**Calculated mean nearest-neighbour distance, elastic constant C13 and transverse speed of sound for crystals that contain copper**

We calculated the mean nearest-neighbour distance, elastic constant C13 and transverse speed of sound of 10 crystals that contain copper with PET-OMat-S, using UPET, and collected the results in the table below.

```
crystal,structure,mean nearest-neighbour distance (Å),C13 (GPa),transverse speed of sound (km/s)
Co2Ni3Cu3,P-4m2,2.49,150,2.85
Co2Cu2N,P4/mmm,2.04,124,2.85
Ti3Cu7Mo3,R3m,2.50,110,2.37
Cu4Ag3,I4/mmm,2.61,107,1.69
HfCu3,P6_3/mmc,2.64,102,1.59
Al5Cu5Ru2,R3,2.53,87,2.54
Hf2CoCuGe2,R3m,2.50,82,2.69
CuPdSn2,P-3m1,2.70,70,1.58
CuInS2,P-4m2,2.37,54,2.34
CsCu4As3,P4/mmm,2.58,28,1.70
```

The data showed a general tendency for the transverse speed of sound to be lower where the mean nearest-neighbour distance was larger. The tendency did not hold for Hf2CoCuGe2 compared with CuInS2: with a larger mean nearest-neighbour distance (2.50 Å against 2.37 Å), Hf2CoCuGe2 had a higher transverse speed of sound, 2.69 km/s against 2.34 km/s. Of the crystals listed, CuPdSn2 had the largest mean nearest-neighbour distance (2.70 Å) and Co2Cu2N the smallest (2.04 Å).